**Distance to the site's neighbours and maximum gap near the Fermi level of point defects in crystals that contain tin**

Calculated distance to the site's neighbours and maximum gap near the Fermi level are given for 12 point defects in crystals that contain tin. The calculations were done with PBEsol in the unnamed code.

```
crystal    crystal structure                             defect  mean distance to neighbours (Å)  max. gap near the Fermi level (eV)
ZnSnP2                 I-42d         Pd-doped, cell of 32 atoms                            2.317                                 0.3
Sn2SeS3                    –  Sb-doped, sheet, cell of 36 atoms                            2.639                                 0.5
Cu2ZnSnS4                I-4                              25% I                            2.864                                 0.5
SnSb2Te4                   –  Cu-doped, sheet, cell of 28 atoms                            2.840                                 0.5
BeSnAs2                I-42d         Si-doped, cell of 32 atoms                            2.406                                 0.6
BaAu2SnS4             C222_1         Bi-doped, cell of 32 atoms                            2.672                                 0.7
Sn3Se5S                    –  Cl-doped, sheet, cell of 27 atoms                            2.794                                 0.8
NiSnF6                   R-3         In-doped, cell of 32 atoms                            2.082                                 1.1
Sn2O3                      –  Sb-doped, sheet, cell of 30 atoms                            2.128                                 1.2
Zn4SiSnO8                I-4         Ga-doped, cell of 28 atoms                            1.879                                 1.5
ZnSnO3                   R-3                           7.14% Ta                            2.007                                 1.5
CaSnO3                   R-3                             25% Ga                            2.030                                 3.2
```

The maximum gap near the Fermi level ranges from 0.3 eV for Pd-doped ZnSnP2 to 3.2 eV for CaSnO3 with 25% Ga. Crystals with a larger distance to the site's neighbours mostly have a smaller maximum gap near the Fermi level. This is a tendency, not a strict rule. Cl-doped Sn3Se5S is an exception. Its distance to the site's neighbours is larger than that of Pd-doped ZnSnP2 (2.794 Å against 2.317 Å). Yet its maximum gap near the Fermi level, 0.8 eV, is larger than that of Pd-doped ZnSnP2, 0.3 eV. Compare ZnSnO3 with 7.14% Ta and CaSnO3 with 25% Ga. Their distance to the site's neighbours is close (2.007 Å, 2.030 Å). Their maximum gap near the Fermi level clearly differs (1.5 eV, 3.2 eV).